**Computed densities of states near the Fermi level for a set of crystals that contain silicon**

Calculations with LDA in CP2K supply the densities of states near the Fermi level of the 10 crystals that contain silicon gathered in the following table. The structures used here had been relaxed beforehand with PBEsol. Mean atomic masses are taken from the formula rather than from the calculations. These calculations leave open whether all of the crystals can be made. Some of them exist only on paper.

| crystal | structure | mean atomic mass (u) | DOS within 0.2 eV of the Fermi level (states/eV per atom) |
|---|---|---|---|
| Ni2SiGe | P2_1/m | 54.5 | 0.27 |
| CoNi3Si2Ge2 | P4mm | 54.6 | 0.23 |
| CoNi3SiGe3 | Pm | 60.1 | 0.31 |
| Y2AlSi2 | Immm | 52.2 | 0.47 |
| CrMoSi2 | P2_1 | 51.0 | 0.78 |
| Si7C | R3m | 26.1 | 0.07 |
| VMnSi4 | C2/m | 36.4 | 0.35 |
| TiMoSi2 | P-6m2 | 50.0 | 0.51 |
| Sc2CuSiN4 | P-6m2 | 29.7 | 0.48 |
| Si3C | R3m | 24.1 | 0.22 |

No clear connection between the density of states near the Fermi level and the mean atomic mass appears in these data.